### Maximum atomic spin moment and gap between filled and empty levels of point defects in crystals that contain silicon

We calculated the maximum atomic spin moment and gap between filled and empty levels of 16 point defects in crystals that contain silicon with HSE06, using VASP, and collect the values below. Before these calculations, all structures were relaxed with a different method, PBE.

```
crystal  crystal structure                                                                     defect  max. spin moment of an atom (μB)  gap between filled and empty levels (eV)
ZrSi5N8                I-4                                                  V-doped, cell of 28 atoms                              0.96                                      2.23
Si2GeN4              I-42d                                               Si vacancy, cell of 27 atoms                              0.55                                      1.53
SiC7                 P-42m  H interstitial, +0.8% biaxial strain in the (001) plane, cell of 33 atoms                              0.35                                      1.49
Si5GeN8                I-4                                 Si vacancy (site 2 of 2), cell of 27 atoms                              0.52                                      1.40
SnSiO4             P-42_1m                                               Sn vacancy, cell of 23 atoms                              0.67                                      0.86
HfSi3O8                 P2                                 Si vacancy (site 3 of 3), cell of 23 atoms                              0.55                                      0.39
Si3Sn                  R3m                                                  P-doped, cell of 28 atoms                              0.06                                      0.29
Si2N2O              Cmc2_1                                                 Ga-doped, cell of 30 atoms                              0.23                                      0.23
ZnSiO3                Imm2                                               Zn vacancy, cell of 29 atoms                              0.43                                      0.06
Zn2SiO4              I-42d                                                 Ga-doped, cell of 28 atoms                              0.18                                      0.00
Hf5SiN8              F-43m                                 Hf vacancy (4-fold site), cell of 27 atoms                              0.41                                      0.00
Si5SnC6               P3m1                                                                    5.56% P                              0.03                                      0.00
Si4SnC5                R3m                                          Li interstitial, cell of 31 atoms                              0.02                                      0.00
ZrSiC2                P3m1                                                                   16.7% Nb                              0.46                                      0.00
HfSiC2                P3m1                                                                   12.5% Ga                              0.14                                      0.00
ZnSiN2                 R3m                                                  C-doped, cell of 28 atoms                              0.26                                      0.00
```

The maximum atomic spin moment spans from 0.02 μB for the Li interstitial in Si4SnC5 to 0.96 μB for V-doped ZrSi5N8. As the maximum atomic spin moment grows, the gap between filled and empty levels tends to grow with it, though not in every case. Compare the Hf vacancy in Hf5SiN8 and P-doped Si3Sn: the maximum atomic spin moment is 0.41 μB for the Hf vacancy in Hf5SiN8 and 0.06 μB for P-doped Si3Sn, while the gap between filled and empty levels is 0.00 eV and 0.29 eV. Against the tendency, the gap between filled and empty levels of the Hf vacancy in Hf5SiN8 is smaller. Among the 5 crystals that contain carbon, the maximum atomic spin moment averages 0.20 μB. Outside this group the average is 0.44 μB.